For 8 films with (100) faces, the band gap, ionisation energy and electron affinity were obtained from HSE06@PBE calculations in GPAW and are collected in the following table. Prior to these calculations, all structures were relaxed at the r2SCAN level.

```json
[
  {"crystal": "HfO2(100)", "crystal structure": "Pca2_1", "film": "5.2 Å", "band gap (eV)": 5.94, "ionisation energy (eV)": 8.621, "electron affinity (eV)": 2.7},
  {"crystal": "ZrO2(100)", "crystal structure": "P4_2/nmc", "film": "10.8 Å", "band gap (eV)": 5.41, "ionisation energy (eV)": 7.021, "electron affinity (eV)": 1.6},
  {"crystal": "BaZrS3(100)", "crystal structure": "Pnma", "film": "7.1 Å", "band gap (eV)": 2.81, "ionisation energy (eV)": 6.582, "electron affinity (eV)": 3.8},
  {"crystal": "SrHBr(100)", "crystal structure": "P4/nmm", "film": "12.5 Å", "band gap (eV)": 4.73, "ionisation energy (eV)": 5.943, "electron affinity (eV)": 1.2},
  {"crystal": "Al3As2P(100)", "crystal structure": "I-4m2", "film": "10.0 Å", "band gap (eV)": 1.54, "ionisation energy (eV)": 5.832, "electron affinity (eV)": 4.3},
  {"crystal": "Si2Ge3Sn(100)", "crystal structure": "I-4m2", "film": "4.1 Å, H-capped", "band gap (eV)": 2.12, "ionisation energy (eV)": 5.005, "electron affinity (eV)": 2.9},
  {"crystal": "SiGe2(100)", "crystal structure": "Imma", "film": "5.9 Å, H-capped", "band gap (eV)": 2.18, "ionisation energy (eV)": 4.996, "electron affinity (eV)": 2.8},
  {"crystal": "ZrSe2(100)", "crystal structure": "Pca2_1", "film": "6.7 Å", "band gap (eV)": 1.77, "ionisation energy (eV)": 4.704, "electron affinity (eV)": 2.9}
]
```

The smallest band gap is obtained for Al3As2P(100), with 1.54 eV, and the largest for HfO2(100), with 5.94 eV. A larger band gap is generally accompanied by a higher ionisation energy, although the trend is not strict. This tendency does not hold for SiGe2(100) and Al3As2P(100). Although SiGe2(100) has the larger band gap of the two (2.18 eV against 1.54 eV), its ionisation energy, 4.996 eV, is lower than that of Al3As2P(100), 5.832 eV.